# A look at crystals of four elements through their mean nearest-neighbour distance and effective electron mass

What follows is a table of 19 crystals of four elements. For each, the mean nearest-neighbour distance and effective electron mass come from calculations with PBEsol, carried out in VASP.

| crystal | structure | mean nearest-neighbour distance (Å) | electron mass (mₑ) |
|---|---|---|---|
| Ba3In2O5F2 | I4/mmm | 2.33 | 0.328 |
| La2YScO6 | P3m1 | 2.27 | 1.267 |
| MgZnCdO3 | P-3m1 | 2.17 | 0.201 |
| RbAlPBr | Cc | 2.65 | 0.289 |
| Zn6TeSe3S2 | Pm | 2.39 | 0.110 |
| KLaC2O6 | Pmn2_1 | 1.55 | 1.596 |
| Al2BAsP2 | P3m1 | 2.18 | 0.337 |
| Zn4Te2SeS | Amm2 | 2.44 | 0.101 |
| YSc2B3N6 | C2 | 1.55 | 0.844 |
| AlGa7As6P2 | Cm | 2.41 | 0.059 |
| CsAg2ICl2 | P2_1/m | 2.76 | 0.411 |
| MgZn2CdS4 | P3m1 | 2.37 | 0.177 |
| Sc2Ga3InN6 | Pm | 2.14 | 0.221 |
| SrYbMg4Bi4 | C2/m | 2.98 | 0.033 |
| TiSi2GeO8 | Pm | 1.82 | 0.993 |
| SrTa2Bi2O9 | I4/mmm | 2.10 | 0.412 |
| Sc2GaBiO6 | Cm | 2.04 | 1.151 |
| Rb2Sn2Pb2O7 | P-3 | 2.14 | 0.829 |
| YInSi2O7 | C2 | 1.74 | 0.461 |

Although MgZnCdO3 and Rb2Sn2Pb2O7 share almost the same mean nearest-neighbour distance, 2.17 Å and 2.14 Å, the effective electron mass of MgZnCdO3 is 0.201 mₑ and that of Rb2Sn2Pb2O7 is 0.829 mₑ. The mean nearest-neighbour distance and the effective electron mass are broadly linked in an inverse way, in that crystals with a larger mean nearest-neighbour distance mostly show a smaller effective electron mass. Compare La2YScO6 and SrTa2Bi2O9: the mean nearest-neighbour distance is larger for La2YScO6 (2.27 Å, against 2.10 Å), while the effective electron mass is larger (1.267 mₑ, against 0.412 mₑ).